## Table: density, formation energy, volume per atom and net spin moment per atom for crystals that contain titanium

What follows are 6 crystals that contain titanium with their density, formation energy, volume per atom and net spin moment per atom. Every value comes from our own PW91 calculations in SIESTA 5.4.2.

```
crystal            density (g/cm³)  formation energy (eV/atom)  volume per atom (Å³)  net moment per atom (μB)
Hf2TiNbO8 (Cm)               6.182                       -3.18                  14.0                       0.1
Hf2TiVO8 (Cm)                6.005                       -3.15                  13.5                       0.1
Sc2TiBiO6 (R32)              5.723                       -2.72                  12.8                       0.1
Ti2VWO8 (Pmmm)               5.879                       -2.64                  10.8                       0.2
TiV2WO8 (Pm)                 5.992                       -2.57                  10.7                       0.3
Ti3Co3Si2Ge (P-6)            6.213                       -0.71                  13.3                       0.0
```

The formation energy ranges from -3.18 eV/atom for Hf2TiNbO8 up to -0.71 eV/atom for Ti3Co3Si2Ge. Crystals with a higher formation energy tend to have a smaller volume per atom, though this is a tendency and not a strict rule. For Ti3Co3Si2Ge and Ti2VWO8 the rule breaks down. The formation energy is -0.71 eV/atom for Ti3Co3Si2Ge and -2.64 eV/atom for Ti2VWO8, while the volume per atom is 13.3 Å³ for Ti3Co3Si2Ge and 10.8 Å³ for Ti2VWO8, so the volume per atom of Ti3Co3Si2Ge is larger.